We consider 10 point defects in crystals that contain molybdenum. For each of them, substitution energy, distance to the site's neighbours and change in volume per atom were calculated with PET-MAD-S 1.6, using UPET 0.3.1.

```
crystal    crystal structure                      defect  substitution energy (eV)  mean distance to neighbours (Å)  change in volume (%)
NbMo2CN2                P3m1   P-doped, cell of 24 atoms                       1.0                             2.34                 3.306
MoSi2                 P6_222  Zr-doped, cell of 27 atoms                       0.4                             2.68                 2.449
Al8Mo3                  C2/m  In-doped, cell of 33 atoms                       1.2                             2.82                 1.280
Pt2MoSi3              Pmc2_1  Ga-doped, cell of 24 atoms                       0.2                             2.63                 0.461
MoSi2C3                 P3m1   B-doped, cell of 48 atoms                       0.6                             2.06                 0.412
Mo                       bcc  Sc-doped, cell of 32 atoms                      −0.3                             2.79                 0.319
WMo3C4                  Imm2  Ti-doped, cell of 32 atoms                      −0.8                             2.23                 0.104
ReMoO6                  P4mm   V-doped, cell of 32 atoms                      −0.8                             1.90                 0.013
Hf2MoSiC4               P3m1   N-doped, cell of 32 atoms                      −1.6                             2.08                −0.242
W2MoSi6                 C222   V-doped, cell of 36 atoms                      −0.2                             2.58                −0.535
```

Compare any two crystals in the table. In most cases, the one with the larger change in volume per atom also has the higher substitution energy. An example against the trend is Ti-doped WMo3C4 compared with V-doped W2MoSi6. With 0.104 % against −0.535 %, Ti-doped WMo3C4 has the larger change in volume per atom. Its substitution energy, however, is lower: −0.8 eV against −0.2 eV. For P-doped NbMo2CN2 the change in volume per atom is 3.306 %, the largest value in the table. For V-doped W2MoSi6 it is −0.535 %, the smallest value. Two conventions apply. The defects are neutral. Their energies are for atoms exchanged with the pure elements.